# Ionisation energy, electron affinity and band gap of films that contain sulfur

In the table that follows, each of 12 films that contain sulfur is listed with its ionisation energy, electron affinity and band gap, as calculated in PySCF with PBE. We start from structures that had already been relaxed with PBEsol.

```
crystal         crystal structure                    film  ionisation energy (eV)  electron affinity (eV)  band gap (eV)
ZnS(110)              zinc blende                   3.8 Å                    6.08                   3.186            2.9
KLiZnS2(100)                I-4m2                   3.9 Å                    4.86                   2.183            2.7
CaS(001)                rock salt                  14.1 Å                    4.87                   2.413            2.5
Cd2TeS(11-20)                P3m1                   4.3 Å                    5.77                   3.328            2.4
CdHgS2(11-20)                 R3m                   6.2 Å                    5.69                   4.338            1.4
Cd3Te2S(10-10)                  –  12 Å, S at the surface                    5.45                   4.308            1.1
VGaS4(110)                   Cmcm                   5.6 Å                    4.63                   3.728            0.9
PbS(001)                rock salt                   8.8 Å                    4.35                   3.470            0.9
SnS2(001)                   Fd-3m                  10.3 Å                    5.89                   5.027            0.9
SnPbTeS(11-20)                R3m                   8.6 Å                    4.36                   3.531            0.8
Pb2TeS(11-20)                P3m1                   6.5 Å                    4.55                   4.103            0.5
CdHg2Te2S(010)                  –  14 Å, S at the surface                    5.18                   4.896            0.3
```

As a rule, though not without exceptions, a larger electron affinity goes together with a smaller band gap in this table. One exception is CdHgS2(11-20) compared with SnPbTeS(11-20). Its electron affinity of 4.338 eV exceeds the 3.531 eV of SnPbTeS(11-20), while its band gap of 1.4 eV is larger than the 0.8 eV of SnPbTeS(11-20). Of all the crystals in the table, SnS2(001) has the largest electron affinity, 5.027 eV, and KLiZnS2(100) the smallest, 2.183 eV. The 4 crystals that contain cadmium have a mean electron affinity of 4.218 eV, while the others average 3.455 eV.